**Lattice parameter a, density of states near the Fermi level and formation energy of crystals of space group P-6m2 that contain sulfur**

Each row holds one of 12 crystals of space group P-6m2 that contain sulfur, with its lattice parameter a, density of states near the Fermi level and formation energy as calculated by PBE+D3(BJ) in VASP 6.6.1.

\begin{tabular}{lrrr}
\hline
crystal & a (Å) & DOS within 0.2 eV of the Fermi level (states/eV per atom) & formation energy (eV/atom) \\
\hline
SnTeS & 3.62 & 0.426 & -0.1022 \\
GaCuSeS & 3.83 & 0.173 & -0.2886 \\
PtMoS4 & 3.25 & 0.528 & -0.3853 \\
VNiS4 & 3.24 & 0.596 & -0.5740 \\
TaWTe2S2 & 3.37 & 0.611 & -0.6119 \\
TaSnS4 & 3.43 & 0.468 & -0.6637 \\
ReMoS4 & 3.14 & 0.570 & -0.6854 \\
VReS4 & 3.13 & 0.895 & -0.7139 \\
NbFeS4 & 3.23 & 0.671 & -0.7680 \\
NbMnS4 & 3.20 & 0.704 & -0.8558 \\
TaWS4 & 3.23 & 0.385 & -1.0422 \\
TiNbS4 & 3.30 & 0.524 & -1.2120 \\
\hline
\end{tabular}

The lattice parameter a ranges from 3.13 Å for VReS4 to 3.83 Å for GaCuSeS. A higher density of states near the Fermi level generally goes with a smaller lattice parameter a in this table. The tendency does not hold for TaWTe2S2 and TaWS4. Although TaWTe2S2 has a higher density of states near the Fermi level (0.611 states/eV per atom, against 0.385 states/eV per atom for TaWS4), its lattice parameter a of 3.37 Å is larger than the 3.23 Å of TaWS4.